This table holds calculated minimum direct gaps of 6 crystals of space group P4/nmm. Method: DD-RSH-CAM, program: VASP. Before these calculations, each structure was relaxed with HSE06. The atomic mass column is taken from the chemical formula alone.

```json
[
  {"crystal": "Na2InH4ClO4", "mean atomic mass (u)": 22.02, "minimum direct gap (eV)": 7.7},
  {"crystal": "BaHfN2", "mean atomic mass (u)": 85.96, "minimum direct gap (eV)": 2.5},
  {"crystal": "CaHfN2", "mean atomic mass (u)": 61.65, "minimum direct gap (eV)": 3.1},
  {"crystal": "Na2InH4O4F", "mean atomic mass (u)": 20.65, "minimum direct gap (eV)": 8.5},
  {"crystal": "Na2InH4BrO4", "mean atomic mass (u)": 25.73, "minimum direct gap (eV)": 7.0},
  {"crystal": "Na2InH4IO4", "mean atomic mass (u)": 29.64, "minimum direct gap (eV)": 6.2}
]
```

Of all crystals here, Na2InH4O4F has the largest minimum direct gap and BaHfN2 the smallest. The mean atomic mass and the minimum direct gap put the crystals in strictly opposite orders. Replacing one element by the next in its group lowers the minimum direct gap at each step: Na2InH4ClO4 7.7 eV, Na2InH4BrO4 7.0 eV, Na2InH4IO4 6.2 eV.